## Crystals of space group P4/mmm compared by mean nearest-neighbour distance and formation energy

The table lists the mean nearest-neighbour distance and formation energy of 10 crystals of space group P4/mmm, which we calculate with PBEsol in VASP 6.6.1.

```
crystal     mean nearest-neighbour distance (Å)  formation energy (eV/atom)
Al7In                                    2.8561                        0.07
InCuAg2                                  2.8027                        0.02
Cs2GaTlCl6                               2.7865                       -1.38
InCu2Ag                                  2.7222                        0.02
MnAl2W                                   2.7054                       -0.03
LaZn2Fe                                  2.6813                        0.05
Al4Ni3Cu                                 2.4822                       -0.58
NaPbO2                                   2.2690                       -1.23
Ba2MgHgO4                                2.1721                       -2.12
La2HfMnO6                                2.0975                       -3.02
```

Of all crystals listed, Al7In shows the largest mean nearest-neighbour distance, at 2.8561 Å, while La2HfMnO6 shows the smallest, at 2.0975 Å. In most cases, the crystal with the larger mean nearest-neighbour distance also has the higher formation energy. Compared with LaZn2Fe, Cs2GaTlCl6 has a larger mean nearest-neighbour distance (2.7865 Å against 2.6813 Å) but a lower formation energy (-1.38 eV/atom against 0.05 eV/atom), contrary to the trend. InCuAg2 and Cs2GaTlCl6 have nearly the same mean nearest-neighbour distance (2.8027 Å and 2.7865 Å), but their formation energy differs clearly (0.02 eV/atom against -1.38 eV/atom).